### Point defects in crystals that contain zinc: maximum atomic spin moment and maximum gap near the Fermi level

Calculations with r2SCAN in VASP gave the maximum atomic spin moment and maximum gap near the Fermi level listed here for 8 point defects in crystals that contain zinc.

| crystal | crystal structure | defect | max. spin moment of an atom (μB) | max. gap near the Fermi level (eV) |
|---|---|---|---|---|
| Zn2SeS | P3m1 | Fe-doped, cell of 32 atoms | 3.452 | 0.985 |
| ZnTe | wurtzite | Ta-doped, cell of 36 atoms | 1.600 | 0.696 |
| ZnCdC2O6 | R-3 | C vacancy, cell of 39 atoms | 1.042 | 1.809 |
| MgZnO2 | Cm | 16.7% Cu | 0.666 | 1.022 |
| Mg5ZnO6 | C2/m | Mg vacancy (site 3 of 3), cell of 23 atoms | 0.254 | 4.510 |
| Mg3ZnSi4N8 | P1 | 6.25% O | 0.233 | 2.784 |
| ZnH8Br2N4 | C2/m | Si-doped, cell of 30 atoms | 0.228 | 2.211 |
| InGaZnO4 | R3m | Sr-doped, cell of 28 atoms | 0.078 | 1.911 |

Of all entries, the Mg vacancy in Mg5ZnO6 has the largest maximum gap near the Fermi level (4.510 eV) and Ta-doped ZnTe the smallest (0.696 eV). Crystals with a larger maximum atomic spin moment mostly have a smaller maximum gap near the Fermi level. The tendency does not hold for the Mg vacancy in Mg5ZnO6 and Sr-doped InGaZnO4. Although the maximum atomic spin moment of the Mg vacancy in Mg5ZnO6, 0.254 μB, is larger than that of Sr-doped InGaZnO4, 0.078 μB, its maximum gap near the Fermi level of 4.510 eV is larger than the 1.911 eV of Sr-doped InGaZnO4.